This table covers 10 crystals of four elements. Its columns give the density of states near the Fermi level and net spin moment per atom. The numbers come from PBE calculations run in FLEUR MaX-R8.1. All structures had been relaxed in advance. That relaxation used PBEsol, a different method.

```
crystal             DOS within 0.2 eV of the Fermi level (states/eV per atom)  net moment per atom (μB)
La2NiSiO6 (P4/mmm)                                                      0.165                       0.1
YTiAl2O6 (P4/mmm)                                                       0.252                       0.1
LaCoAsO (P4/nmm)                                                        0.320                       0.1
Fe2SnPbO6 (Fm-3m)                                                       0.386                       0.7
Mn2GaCo4Sn (R-3m)                                                       0.439                       1.1
Fe2CoNi2Pd3 (Amm2)                                                      0.661                       1.3
MnCrBiP (P3m1)                                                          0.700                       1.2
MnFeNi5Pd (Pmm2)                                                        0.715                       1.2
Mn2Fe2Ni3Pt (Amm2)                                                      0.986                       1.7
CoPtIrRu (P4mm)                                                         1.142                       0.4
```

There is a tendency in the table. Crystals with a larger net spin moment per atom generally show a higher density of states near the Fermi level. It holds for most crystals, but not necessarily for all. Not every crystal follows this trend. Compare Fe2CoNi2Pd3 with CoPtIrRu. Fe2CoNi2Pd3 has the larger net spin moment per atom of the two, 1.3 μB against 0.4 μB. Yet its density of states near the Fermi level is lower, 0.661 states/eV per atom against 1.142 states/eV per atom. Which crystal has the highest density of states near the Fermi level? The answer is CoPtIrRu, with 1.142 states/eV per atom. The lowest density of states near the Fermi level is found for La2NiSiO6, with 0.165 states/eV per atom. Not every crystal here has been made. Some exist only on paper, and calculations of this kind cannot tell us which ones can be.